## Computed density and elastic constant C13 of crystals that contain aluminium

This table holds density and elastic constant C13 of 12 crystals that contain aluminium. None of it is measured. I calculated everything with SevenNet-l3i5 in SevenNet 0.13.0.

\begin{tabular}{lrrr}
\hline
crystal & structure & density (g/cm³) & C13 (GPa) \\
\hline
Mg3Al2S6 & R3 & 2.039 & 24.54 \\
Al5Sb4As & R3m & 3.990 & 37.23 \\
Sc2AlBi3 & P-6m2 & 7.344 & 43.22 \\
AlNO4 & P3\_221 & 2.714 & 51.42 \\
AlInSbN & R3m & 5.172 & 53.05 \\
Al2CdGeO6 & R3 & 5.553 & 96.34 \\
ScAlGaInO6 & R3 & 5.366 & 113.59 \\
LaLuAl2O6 & P4/mmm & 7.341 & 134.74 \\
TiAlBi2O6 & P4/mmm & 8.404 & 135.19 \\
Al4Co15 & P4/mmm & 7.442 & 143.11 \\
AlNi2 & I4/mmm & 6.925 & 193.23 \\
TiAlCoPt & P4mm & 9.794 & 205.23 \\
\hline
\end{tabular}

The elastic constant C13 and the density tend to rise together in this table. Compare ScAlGaInO6 and Sc2AlBi3. The elastic constant C13 of ScAlGaInO6 is higher (113.59 GPa against 43.22 GPa), but its density, 5.366 g/cm³, is lower than that of Sc2AlBi3, 7.344 g/cm³. I see one more departure in AlNi2 and TiAlBi2O6. Although AlNi2 has the higher elastic constant C13 at 193.23 GPa (TiAlBi2O6: 135.19 GPa), the density of AlNi2 is lower, at 6.925 g/cm³ compared with 8.404 g/cm³ for TiAlBi2O6. The density is highest for TiAlCoPt, with 9.794 g/cm³, and lowest for Mg3Al2S6, with 2.039 g/cm³.